For 8 crystals of space group P-6m2 that contain fluorine, lattice parameter a and band gap were computed. The method was r2SCAN, and the program was the unnamed code. The table shows the results.

```
crystal    a (Å)  band gap (eV)
ScZn2Te3F   3.98            0.2
La2HSe2F    4.18            2.2
La2HSeSF    4.16            2.3
La2HS2F     4.13            2.4
KCdCO3F     5.04            2.7
KSrCO3F     5.25            4.7
RbSrCO3F    5.29            4.8
KCaCO3F     5.08            5.0
```

Where the lattice parameter a is larger, the band gap is mostly larger too. La2HSe2F does not follow this. Its lattice parameter a is larger than that of La2HS2F, 4.18 Å against 4.13 Å. Yet its band gap is smaller: 2.2 eV against 2.4 eV.